### Table of bulk modulus, shear modulus and lattice parameter c for crystals of space group Pmmm that contain gallium

Listed here are the bulk modulus, shear modulus and lattice parameter c of 11 crystals of space group Pmmm that contain gallium. All values were obtained from MACE-MPA-0 calculations run in MACE 0.3.16.

\begin{tabular}{lrrr}
\hline
crystal & bulk modulus (GPa) & shear modulus (GPa) & c (Å) \\
\hline
Mn2GaPt & 129.5 & 63.4 & 5.442 \\
Ti4Al3Ga & 124.4 & 71.1 & 8.093 \\
ScVGa2 & 91.4 & 49.9 & 5.671 \\
Ga2Co3Ag3 & 91.9 & 36.9 & 7.534 \\
Zr4Al3Ga & 107.5 & 55.9 & 8.261 \\
Hf4AlGa3 & 108.9 & 57.1 & 8.147 \\
TaGaNi3Cu3 & 154.5 & 56.1 & 7.169 \\
BaSrGa4 & 35.7 & 26.8 & 7.630 \\
ScZrGa2 & 90.8 & 49.8 & 6.130 \\
ScTaGa2 & 122.0 & 60.0 & 5.814 \\
ScNbGa2 & 114.5 & 56.9 & 5.813 \\
\hline
\end{tabular}

The largest lattice parameter c in the table is found for Zr4Al3Ga (8.261 Å), and the smallest lattice parameter c for Mn2GaPt (5.442 Å). In this set of crystals, lattice parameter c and bulk modulus do not appear to be related in any clear way. A steady increase in lattice parameter c is seen when one element is replaced by the next one down its group: ScVGa2 5.671 Å, ScNbGa2 5.813 Å, ScTaGa2 5.814 Å.